C-axis product of resistivity and mean free path, Drude plasma energy, volume per atom and density of states near the Fermi level across a set of elemental crystals

In VASP 6.6.1, with PBEsol, the c-axis product of resistivity and mean free path, Drude plasma energy, volume per atom and density of states near the Fermi level were calculated for 15 elemental crystals, and the table reports the results.

```
crystal        c-axis product of resistivity and mean free path (×10⁻¹⁶ Ω m²)  Drude plasma energy (eV)  volume per atom (Å³)  DOS within 0.2 eV of the Fermi level (states/eV per atom)
Ba (hcp)                                                               27.108                     2.539                  57.8                                                      1.549
K (hcp)                                                                21.736                     4.230                  71.0                                                      0.745
Ca (hcp)                                                               15.829                     3.195                  40.8                                                      1.182
Na (bcc)                                                               13.953                     6.090                  35.9                                                      0.454
Y (R-3m)                                                               12.636                     3.420                  30.8                                                      1.521
Li (bcc)                                                                9.368                     6.711                  20.1                                                      0.482
Ru (R-3m)                                                               8.855                     7.611                  13.3                                                      0.852
Pt (P6_3/mmc)                                                           7.927                     6.900                  15.1                                                      1.754
Sc (R-3m)                                                               7.914                     3.355                  23.6                                                      1.846
Pd (P6_3/mmc)                                                           6.553                     5.765                  14.6                                                      2.166
Co (hcp)                                                                4.679                     6.348                  10.3                                                      0.855
Al (hcp)                                                                4.351                    12.778                  16.3                                                      0.418
Al (I4_1/amd)                                                           4.327                    12.502                  18.8                                                      0.494
Pt (I4/mmm)                                                             3.396                    10.133                  15.2                                                      1.091
Fe (hcp)                                                                3.268                     7.027                   9.8                                                      1.202
```

- Among these crystals, Al (hcp) has the highest Drude plasma energy, at 12.778 eV, while Ba has the lowest, at 2.539 eV.
- Crystals with a higher Drude plasma energy mostly have a smaller c-axis product of resistivity and mean free path.
- The tendency does not hold for Na and Sc. Of the two, Na has the higher Drude plasma energy (6.090 eV against 3.355 eV), while its c-axis product of resistivity and mean free path is larger: 13.953 ×10⁻¹⁶ Ω m² against 7.914 ×10⁻¹⁶ Ω m².
- A further case runs counter to this pattern. Of the two, Ru has the higher Drude plasma energy (7.611 eV, against 6.348 eV for Co), and still its c-axis product of resistivity and mean free path is larger, with 8.855 ×10⁻¹⁶ Ω m² compared with 4.679 ×10⁻¹⁶ Ω m².